Table of band gaps: crystals of space group P2_13

The following table gives band gaps for 9 crystals of space group P2_13. These are calculated values, obtained with VASP at the LAK level. Relaxed structures from PBEsol served as the starting point for these calculations. Mean atomic masses are taken from the formulae rather than from the calculations.

```json
[
  {"crystal": "RuGe", "band gap (eV)": 0.28, "mean atomic mass (u)": 86.85},
  {"crystal": "PtSi", "band gap (eV)": 0.00, "mean atomic mass (u)": 111.58},
  {"crystal": "PtSnS", "band gap (eV)": 1.01, "mean atomic mass (u)": 115.28},
  {"crystal": "CoSi", "band gap (eV)": 0.00, "mean atomic mass (u)": 43.51},
  {"crystal": "RuSi", "band gap (eV)": 0.40, "mean atomic mass (u)": 64.58},
  {"crystal": "NiSi", "band gap (eV)": 0.00, "mean atomic mass (u)": 43.39},
  {"crystal": "K3BiO3", "band gap (eV)": 3.69, "mean atomic mass (u)": 53.47},
  {"crystal": "CoGe", "band gap (eV)": 0.00, "mean atomic mass (u)": 65.78},
  {"crystal": "FeSi", "band gap (eV)": 0.58, "mean atomic mass (u)": 41.97}
]
```

Splitting the table, the 5 crystals that contain silicon give a mean band gap of 0.20 eV and the others 1.25 eV. In this table there is no clear relationship between band gap and mean atomic mass.